We calculated the band gap, elastic constant C13 and formation energy of 10 crystals of space group P4/nmm with PBE+D3(BJ) in VASP 6.6.1. The table collects the results.

| crystal | band gap (eV) | C13 (GPa) | formation energy (eV/atom) |
|---|---|---|---|
| YIO | 3.41 | 13 | -2.961 |
| PbO | 1.25 | 16 | -1.153 |
| BiIO | 1.60 | 17 | -1.191 |
| LaIO | 3.20 | 18 | -3.019 |
| Sb2Se | 0.00 | 21 | 0.070 |
| LaBiTe2O | 0.52 | 34 | -1.581 |
| BiClO | 2.65 | 37 | -1.397 |
| Bi2Te2O | 0.55 | 38 | -0.505 |
| ZrSiTe | 0.00 | 56 | -0.887 |
| HfSiSe | 0.00 | 85 | -1.098 |

A higher elastic constant C13 mostly goes with a smaller band gap. One exception is Bi2Te2O, whose elastic constant C13 (38 GPa) is higher than that of Sb2Se (21 GPa) while its band gap (0.55 eV) is larger than that of Sb2Se (0.00 eV).

Crystals that contain oxygen (7 in the table) average 25 GPa in elastic constant C13, the others 54 GPa. The elastic constant C13 is highest for HfSiSe (85 GPa) and lowest for YIO (13 GPa).